**Calculated density of states near the Fermi level and net spin moment per atom of crystals that contain cobalt**

The table below lists the density of states near the Fermi level and net spin moment per atom of 11 crystals that contain cobalt, all of which were calculated with LDA in Quantum ESPRESSO. All calculations start from structures that had previously been relaxed with PBEsol.

| crystal | structure | DOS within 0.2 eV of the Fermi level (states/eV per atom) | net moment per atom (μB) |
|---|---|---|---|
| Co3Pd2 | P-3m1 | 2.77 | 0.00 |
| Co3Ir | P4/mmm | 1.38 | 1.09 |
| Co2Ni2Pd | R-3m | 1.23 | 1.01 |
| CoCuRu2 | Pmm2 | 1.20 | 0.39 |
| Co5Ni4Pt | P3m1 | 1.04 | 1.15 |
| CoNiSi | Amm2 | 0.93 | 0.07 |
| KCoF3 | cubic perovskite | 0.90 | 0.60 |
| Fe5Co2NiPt2 | P4/mmm | 0.85 | 1.81 |
| Mn4Co2SiGe | P-4m2 | 0.81 | 0.75 |
| BaCoPtAs2 | I-4m2 | 0.77 | 0.23 |
| HfCoNiSi2 | I-4m2 | 0.75 | 0.00 |

The density of states near the Fermi level ranges from 0.75 states/eV per atom for HfCoNiSi2 up to 2.77 states/eV per atom for Co3Pd2. Within this set, the net spin moment per atom does not follow the density of states near the Fermi level in any recognisable way. It should be kept in mind that these calculations say nothing about whether every crystal listed can be synthesised, and some are known only from theory.